## Calculated band gaps for crystals that contain aluminium

The table lists band gaps for 16 crystals that contain aluminium, calculated at the G0W0@LDA level with ABINIT 10.8.3. Before these calculations, all structures had been relaxed with PBEsol. Mean atomic masses are taken from the formulas, not from the calculations.

```
crystal           band gap (eV)  mean atomic mass (u)
Al2InSb3 (P3m1)             1.0                 89.01
AlSb (wurtzite)             1.4                 74.37
Al2GaSb2As (Cm)             1.3                 73.69
Al3SbAs2 (P3m1)             1.2                 58.76
SrAlGeH (P3m1)              0.9                 47.06
TaAlO4 (Cmmm)               3.8                 45.32
AlGaInN3 (P3m1)             1.8                 42.26
Al2AsP (P-4m2)              1.9                 39.96
Al3InP4 (Amm2)              2.1                 39.96
GaAlP2 (P-4m2)              2.3                 39.66
AlP (wurtzite)              2.8                 28.98
Sc2AlN3 (P-3m1)             1.4                 26.49
ScAl2N3 (P3m1)              4.1                 23.49
AlF3 (ReO3 type)           12.5                 20.99
AlN (P6_3/mmc)              5.0                 20.49
AlPO4 (I-4)                 9.1                 20.33
```

- In general, the band gap is smaller where the mean atomic mass is higher.
- The tendency does not hold for TaAlO4 and Sc2AlN3. With a higher mean atomic mass (45.32 u against 26.49 u), TaAlO4 still has a larger band gap (3.8 eV against 1.4 eV).
- AlSb is also an exception: its mean atomic mass of 74.37 u is higher than the 47.06 u of SrAlGeH, yet its band gap of 1.4 eV is larger than that of SrAlGeH (0.9 eV).
- AlF3 has the largest band gap in the table (12.5 eV), and SrAlGeH has the smallest band gap (0.9 eV).